# Density of states near the Fermi level, maximum atomic spin moment and degree of spin polarisation near the Fermi level of crystals of three elements

The table below lists the density of states near the Fermi level, maximum atomic spin moment and degree of spin polarisation near the Fermi level of 7 crystals of three elements, as calculated with PBEsol in Elk. Unlike the other columns, the mean atomic mass was not calculated but derived from the formula.

```
crystal	structure	DOS within 0.2 eV of the Fermi level (states/eV per atom)	mean atomic mass (u)	max. spin moment of an atom (μB)	degree of spin polarisation (%)
NiMoSi	half-Heusler	1.217	61	0.641	13.4
Mn4Te3Se	P-6m2	0.917	85	3.657	28.8
Er3AlN	Pm-3m	2.543	109	2.574	86.8
EuCuSb	P6_3/mmc	0.881	112	6.692	96.2
EuPdSb	P6_3/mmc	1.719	127	6.581	61.5
CeAuSn	P6_3mc	2.085	152	0.827	93.1
EuAuSb	P6_3/mmc	0.590	157	6.721	93.0
```

- Er3AlN is found to have the highest density of states near the Fermi level in the table (2.543 states/eV per atom), while EuAuSb has the lowest (0.590 states/eV per atom).
- Crystals with a larger maximum atomic spin moment mostly have a lower density of states near the Fermi level.
- This does not hold for Er3AlN and NiMoSi. The maximum atomic spin moment of Er3AlN is larger (2.574 μB against 0.641 μB), but its density of states near the Fermi level is higher (2.543 states/eV per atom against 1.217 states/eV per atom).